**Calculated volume per atom and density for crystals that contain molybdenum**

Each row is one of 15 crystals that contain molybdenum, with its calculated volume per atom and density. The method was CHGNet 0.3.0+D3(BJ), and the program was the chgnet package.

| crystal | volume per atom (Å³) | density (g/cm³) |
|---|---|---|
| WMoS4 (Pmmn) | 17.608 | 6.41 |
| MoSeS (Pnma) | 18.512 | 6.19 |
| W3MoSe6S2 (P3m1) | 19.346 | 8.48 |
| Mo2TeS3 (Cm) | 18.524 | 6.21 |
| LiMoP2O8 (P2_1/c) | 11.867 | 3.41 |
| W3MoS8 (Pmm2) | 17.679 | 7.08 |
| WMo2S6 (Cm) | 17.504 | 5.99 |
| W3MoSe8 (Pmm2) | 19.964 | 8.87 |
| WMoSe4 (P-3m1) | 19.905 | 8.28 |
| W3MoSe8 (Imm2) | 19.964 | 8.87 |
| MoSeS (Pm) | 18.451 | 6.21 |
| MoSeS (P-3m1) | 18.569 | 6.17 |
| ZrMoO5 (Pm) | 13.915 | 4.55 |
| MoSeS (P6_3mc) | 18.397 | 6.23 |
| Cs2LiMoF6 (Fm-3m) | 16.734 | 4.79 |

Sort the rows by density, and the volume per atom mostly rises along with it. Exceptions exist. Take WMoS4: its density, 6.41 g/cm³, is higher than that of MoSeS (P-3m1), 6.17 g/cm³. Yet its volume per atom, 17.608 Å³, is smaller than that of MoSeS (P-3m1), 18.569 Å³. Density is the mean atomic mass divided by the volume per atom. With mass in u and volume in Å³, multiply by 1.6605 to get g/cm³.

Whether each of these crystals can be made is not shown by such calculations. Some are purely hypothetical.